## Density of states near the Fermi level, mean nearest-neighbour distance, work function and surface energy of films with (010) faces

The density of states near the Fermi level, mean nearest-neighbour distance, work function and surface energy of 14 films with (010) faces in this table come from PBE calculations in CP2K.

```
crystal       crystal structure    film  DOS within 0.2 eV of the Fermi level (states/eV per atom)  mean nearest-neighbour distance (Å)  work function (eV)  surface energy (J/m²)
TaW(010)                   Cmmm  13.7 Å                                                       0.86                               2.7554                 4.9                   2.80
CoWP(010)                  Pnma   7.5 Å                                                       0.96                               2.2935                 4.8                   2.54
TaNbAsP(010)               Imm2   5.1 Å                                                       0.96                               2.5228                 4.5                   2.52
TaAgW3(010)                  Cm   4.6 Å                                                       1.05                               2.6449                 4.6                   2.34
TaWSi4(010)                Cmmm   8.0 Å                                                       0.39                               2.5492                 4.4                   2.17
TiVSi4(010)                Amm2   3.5 Å                                                       1.36                               2.4415                 4.6                   2.04
W2Si3Ge(010)               Amm2   4.6 Å                                                       0.77                               2.5758                 4.7                   2.02
NiPdSi2(010)             P2_1/m   3.4 Å                                                       0.52                               2.2338                 4.5                   1.48
TiIrO4(010)              P2_1/c   7.3 Å                                                       0.45                               1.9136                 6.1                   1.42
Ti2NbN3(010)               Immm   6.5 Å                                                       0.41                               2.0763                 2.9                   1.29
TiGe2(010)                 Fddd  10.7 Å                                                       0.52                               2.6340                 4.6                   1.27
CoMo2S4(010)               C2/m   8.0 Å                                                       0.63                               2.2836                 4.9                   0.93
PdTeSe(010)                C2/m   7.9 Å                                                       0.62                               2.5525                 4.8                   0.65
CuAg2Sn(010)             P2_1/m   9.3 Å                                                       0.29                               2.7528                 4.5                   0.63
```

The largest mean nearest-neighbour distance belongs to TaW(010) (2.7554 Å), the smallest to TiIrO4(010) (1.9136 Å). Here the mean nearest-neighbour distance says little about the density of states near the Fermi level. For TaNbAsP(010) and TaWSi4(010) the mean nearest-neighbour distance is close, 2.5228 Å and 2.5492 Å, while the density of states near the Fermi level is clearly apart, 0.96 states/eV per atom and 0.39 states/eV per atom.